Indium vacancies: calculated maximum shift of a host atom, defect formation energy, maximum atomic spin moment and outward shift of the neighbours

Using VASP with PBEsol, the maximum shift of a host atom, defect formation energy, maximum atomic spin moment and outward shift of the neighbours were calculated for 12 indium vacancies, and the table below presents them side by side.

| crystal | crystal structure | defect | max. shift of a host atom (Å) | defect formation energy (eV) | max. spin moment of an atom (μB) | mean outward shift of neighbours (Å) |
|---|---|---|---|---|---|---|
| InCuSnO4 | Imma | In vacancy, cell of 27 atoms | 0.25 | 3.7 | 0.500 | 0.1 |
| AlIn2N3 | P3m1 | In vacancy (site 2 of 4), cell of 35 atoms | 0.29 | 6.4 | 0.498 | 0.1 |
| GaInN2 | P3m1 | In vacancy (site 2 of 3), cell of 35 atoms | 0.19 | 6.2 | 0.481 | 0.1 |
| InGaZnO4 | R3m | In vacancy, cell of 27 atoms | 0.28 | 8.7 | 0.422 | 0.2 |
| ScAlIn2O6 | R3 | In vacancy (site 1 of 2), cell of 39 atoms | 0.37 | 8.2 | 0.422 | 0.2 |
| GaInO3 | R3c | In vacancy, cell of 39 atoms | 0.26 | 8.7 | 0.385 | 0.1 |
| AlInO3 | R3c | In vacancy, cell of 39 atoms | 0.19 | 8.2 | 0.378 | 0.1 |
| GaIn3O6 | R3 | In vacancy (site 1 of 3), cell of 39 atoms | 0.28 | 8.2 | 0.375 | 0.2 |
| MgAlInO4 | Imma | In vacancy, cell of 27 atoms | 0.12 | 8.1 | 0.333 | 0.1 |
| ScInN2 | P2/m | In vacancy (site 1 of 2), cell of 23 atoms | 0.11 | 4.8 | 0.189 | 0.1 |
| GaIn2Cu3Se6 | P-4m2 | In vacancy, cell of 23 atoms | 0.21 | 2.8 | 0.093 | -0.2 |
| GaIn2SbP2 | P3m1 | In vacancy (next to 1 P and 3 Sb), cell of 23 atoms | 0.56 | 1.0 | 0.082 | -0.5 |

Crystals with a higher defect formation energy tend to have a larger outward shift of the neighbours as well, although this is a tendency rather than a strict rule. The In vacancy in GaInO3 and the In vacancy in ScAlIn2O6 run against this tendency. The In vacancy in GaInO3 has the higher defect formation energy (8.7 eV against 8.2 eV), while its outward shift of the neighbours of 0.1 Å is smaller than the 0.2 Å of the In vacancy in ScAlIn2O6.

The defects considered here are neutral, and their energies refer to atoms exchanged with the pure elements.